What follows are the calculated transverse speed of sound, formation energy, band gap and Poisson's ratio of 16 crystals of space group Fd-3m. The method was PBEsol, and the program was the unnamed code.

| crystal | transverse speed of sound (km/s) | formation energy (eV/atom) | band gap (eV) | Poisson's ratio |
|---|---|---|---|---|
| Si2Sb2O7 | 4.0 | -1.912 | 1.9 | 0.313 |
| Fe3O4 | 3.1 | -1.185 | 0.0 | 0.343 |
| Sr2NF | 2.8 | -1.924 | 1.4 | 0.245 |
| Sn2As2O7 | 3.5 | -1.171 | 2.3 | 0.306 |
| RbIn | 1.3 | -0.017 | 0.0 | 0.283 |
| Lu2Ti2O7 | 3.8 | -3.369 | 2.6 | 0.280 |
| LiInTe2 | 1.9 | -0.514 | 0.0 | 0.257 |
| NbCrN2 | 4.0 | -0.823 | 0.0 | 0.326 |
| Y2Mn2O7 | 4.5 | -2.696 | 1.2 | 0.270 |
| LiZn | 2.6 | -0.198 | 0.0 | 0.241 |
| Mn2Sb2O7 | 3.7 | -1.458 | 0.3 | 0.304 |
| NaIn | 1.7 | -0.155 | 0.0 | 0.285 |
| LiGa | 2.7 | -0.343 | 0.0 | 0.228 |
| Lu2Hf2O7 | 3.1 | -3.509 | 2.5 | 0.273 |
| Lu2Ge2O7 | 3.8 | -2.685 | 3.3 | 0.258 |
| Lu2Sn2O7 | 3.4 | -2.608 | 2.7 | 0.272 |

The transverse speed of sound spans a range from 1.3 km/s for RbIn to 4.5 km/s for Y2Mn2O7. In most cases, the crystals with the higher formation energy show the lower transverse speed of sound. NbCrN2 and Lu2Hf2O7 break the pattern. The formation energy of NbCrN2, -0.823 eV/atom, is higher than the -3.509 eV/atom of Lu2Hf2O7. Even so, its transverse speed of sound is higher: 4.0 km/s against 3.1 km/s. On average, the transverse speed of sound is 1.6 km/s for the 3 crystals that contain indium. For the rest, it is 3.5 km/s.